The table below gives the calculated maximum zone-centre phonon frequency without LO shift, Debye temperature, formation energy and density of 17 crystals of four elements, obtained with PET-OMat-S in UPET.

| crystal | max. phonon at Γ, no LO shift (cm⁻¹) | elastic Debye temperature (K) | formation energy (eV/atom) | density (g/cm³) |
|---|---|---|---|---|
| ErScGaAu (F-43m) | 162 | 181.82 | -0.6930 | 9.4 |
| InNi3AgBi (P3m1) | 187 | 207.08 | 0.0956 | 10.5 |
| Ni2CuAg3Sn2 (Amm2) | 192 | 223.25 | 0.0613 | 9.4 |
| MgCd5SeS5 (P31m) | 313 | 224.30 | -0.7643 | 4.4 |
| In5SbAs3P (R3m) | 288 | 225.94 | -0.1860 | 5.2 |
| Ga3In4Sb4As3 (Cm) | 220 | 227.33 | -0.1702 | 5.3 |
| Ga2In2SbP3 (Amm2) | 313 | 283.67 | -0.2062 | 4.7 |
| CaMgAsCl (Pmm2) | 324 | 316.60 | -1.3053 | 2.9 |
| ZrTaInC (P-6m2) | 621 | 372.79 | -0.5888 | 9.7 |
| Si3Ge3Sn2C2 (Cm) | 704 | 399.04 | 0.3364 | 4.9 |
| Ta2W3CN4 (P-6m2) | 703 | 469.01 | -0.4682 | 15.2 |
| Ta4NbCrC4 (C2/m) | 705 | 470.89 | -0.4511 | 12.2 |
| Al2In3BN6 (P31m) | 898 | 543.09 | -0.3528 | 5.5 |
| Zr2HfCN2 (P3m1) | 580 | 574.15 | -1.5666 | 9.0 |
| Zr2TiNbN4 (P4/mmm) | 508 | 631.18 | -1.5475 | 7.0 |
| NbWMoC3 (Amm2) | 623 | 659.21 | -0.1992 | 10.4 |
| ZrTi2CN2 (P3m1) | 621 | 772.06 | -1.4652 | 5.9 |

The maximum zone-centre phonon frequency without LO shift generally follows the Debye temperature: where one is higher, the other is usually higher. One exception is Zr2TiNbN4, whose Debye temperature of 631.18 K is higher than the 399.04 K of Si3Ge3Sn2C2, whilst its maximum zone-centre phonon frequency without LO shift, 508 cm⁻¹, is lower than 704 cm⁻¹.